The table below lists the volume per atom and density of 9 crystals of space group C222, as I calculated them with PET-OMAD-S in UPET 0.3.1. The mean atomic mass in the table is not a calculated result. It follows from the formula.

```
crystal      volume per atom (Å³)  density (g/cm³)  mean atomic mass (u)
Ge2BiSb3Se8                 25.71            6.234                  96.5
Si2SnO6                     16.22            3.081                  30.1
Ti2CO6                      15.05            2.498                  22.6
HfNb2Si6                    14.84            6.625                  59.2
HfTa2Si6                    14.77            8.857                  78.8
Ti2Si3Ge                    14.22            4.918                  42.1
HfV2Si6                     13.62            6.083                  49.9
ZrHf2TiO8                   13.27            6.508                  52.0
AlGa2In2N5                  12.72            6.084                  46.6
```

Of the crystals listed, HfTa2Si6 has the highest density (8.857 g/cm³) and Ti2CO6 the lowest density (2.498 g/cm³). I find that a higher mean atomic mass usually goes with a higher density here.

The tendency does not hold for Ge2BiSb3Se8 and HfNb2Si6. The mean atomic mass of Ge2BiSb3Se8 is higher (96.5 u against 59.2 u), but its density (6.234 g/cm³) is lower than that of HfNb2Si6 (6.625 g/cm³). Because the atoms of Ge2BiSb3Se8 occupy 25.71 Å³ each and those of HfNb2Si6 occupy 14.84 Å³, Ge2BiSb3Se8 ends up less dense, even with the larger mean atomic mass. Separating out the 4 crystals that contain hafnium gives a mean density of 7.018 g/cm³ for them and 4.563 g/cm³ for the rest. The density grows steadily as the changing element moves down its group (HfV2Si6 6.083 g/cm³, HfNb2Si6 6.625 g/cm³, HfTa2Si6 8.857 g/cm³).